The 11 crystals of the CsCl type in the table are listed with their density of states near the Fermi level and Fermi velocity. These were obtained from calculations with PBE in FLEUR. Unlike the other columns, the mean atomic mass is fixed by the chemical formula.

| crystal | DOS within 0.2 eV of the Fermi level (states/eV per atom) | mean Fermi velocity (×10⁵ m/s) | mean atomic mass (u) |
|---|---|---|---|
| ZrRu | 0.3 | 6.00 | 96 |
| CdPd | 0.4 | 7.71 | 109 |
| ZnPd | 0.4 | 6.56 | 86 |
| NiB | 0.5 | 5.79 | 35 |
| MnZn | 0.5 | 3.10 | 60 |
| ScPt | 0.6 | 6.88 | 120 |
| ScCu | 0.7 | 4.82 | 54 |
| ScZn | 1.0 | 3.47 | 55 |
| FePt | 1.3 | 3.11 | 125 |
| FePd | 1.4 | 2.80 | 81 |
| FeNi | 1.6 | 2.46 | 57 |

Highest value of Fermi velocity: CdPd, 7.71 ×10⁵ m/s. Lowest value: FeNi, 2.46 ×10⁵ m/s. The Fermi velocity tends to fall as the density of states near the Fermi level rises. An exception: ScCu, with a higher density of states near the Fermi level than MnZn (0.7 states/eV per atom against 0.5 states/eV per atom), has a Fermi velocity of 4.82 ×10⁵ m/s, which is higher than the 3.10 ×10⁵ m/s of MnZn. Series with one element going down a group: FeNi 2.46 ×10⁵ m/s, FePd 2.80 ×10⁵ m/s, FePt 3.11 ×10⁵ m/s. The Fermi velocity rises throughout. The 3 crystals that contain iron have a mean Fermi velocity of 2.79 ×10⁵ m/s. The others have a mean of 5.54 ×10⁵ m/s.